Crystals that contain lutetium compared by elastic constant C44 and entropy at 298 K

This table covers 9 crystals that contain lutetium. Its columns hold the elastic constant C44 and entropy at 298 K, which we obtain from PBEsol calculations in VASP 6.6.1.

```
crystal     structure  C44 (GPa)  entropy at 298 K (J/(K·mol of atoms))
LuTiN2         P4/mmm      165.7                                     21
LuRh2     cubic Laves       99.3                                     38
LuPd3      Cu3Au type       89.4                                     39
LuNi2Si2       I4/mmm       86.4                                     28
LuRu        CsCl type       51.9                                     40
LuAg2          I4/mmm       46.3                                     44
LuBS3            R-3c       31.5                                     29
CsLuS2           R-3m       29.3                                     38
LuCuS2           P3m1       27.9                                     32
```

In this table, the entropy at 298 K and the elastic constant C44 show no clear relation.